### Calculated minimum direct gaps of crystals that contain tellurium

We calculated the minimum direct gaps of 11 crystals that contain tellurium with HSE06, using VASP, and collected the results in this table. For the structures, we relied on a prior relaxation with PBEsol. Unlike the other columns, the mean atomic mass is simply worked out from each formula.

| crystal | structure | minimum direct gap (eV) | mean atomic mass (u) |
|---|---|---|---|
| InSbTe2Se | Cm | 0.75 | 114.2 |
| In3AgP2Te2 | P-4m2 | 0.81 | 96.2 |
| SnPb4Te5 | R-3m | 0.87 | 158.6 |
| MgCdHgTe3 | P3m1 | 1.08 | 120.0 |
| Mg2CdHgTe4 | Cm | 1.81 | 109.0 |
| KCuTe | P4/nmm | 1.81 | 76.7 |
| Cu3TeS3Cl | R3m | 1.86 | 56.2 |
| Mg4TeS3 | P3m1 | 2.27 | 40.1 |
| Mg2Zn2TeSe3 | Pm | 2.44 | 68.0 |
| KNaLi2Te2 | Pmma | 2.82 | 55.2 |
| Nb2Te2O9 | Fdd2 | 4.23 | 45.0 |

Among these, Nb2Te2O9 has the largest minimum direct gap (4.23 eV) and InSbTe2Se has the smallest minimum direct gap (0.75 eV). The mean atomic mass and the minimum direct gap mostly move in opposite directions, so a higher mean atomic mass usually means a smaller minimum direct gap. Not every pair fits. The mean atomic mass of SnPb4Te5 is higher than that of InSbTe2Se (158.6 u against 114.2 u), and still the minimum direct gap of SnPb4Te5 is larger (0.87 eV against 0.75 eV).